## Bulk modulus and lattice parameter a in a set of crystals of space group P2_1/c that contain nitrogen

The table lists 8 crystals of space group P2_1/c that contain nitrogen. For each, it gives the bulk modulus and lattice parameter a. All values were calculated with PET-MAD-S 1.6 in UPET 0.3.1.

```
crystal    bulk modulus (GPa)  a (Å)
ZnSiN2                  182.4  5.307
LiScN2Cl2                42.0  5.231
LiScI2N2                 34.1  5.221
BeCuN                   144.7  4.631
BeInN                    68.0  6.296
BeAgN                   104.3  4.852
LiScBr2N2                37.8  5.221
LiScN2F2                 57.1  5.154
```

The top value of the lattice parameter a belongs to BeInN: 6.296 Å. The bottom value belongs to BeCuN: 4.631 Å. In this set, the lattice parameter a does not follow the bulk modulus in any clear way.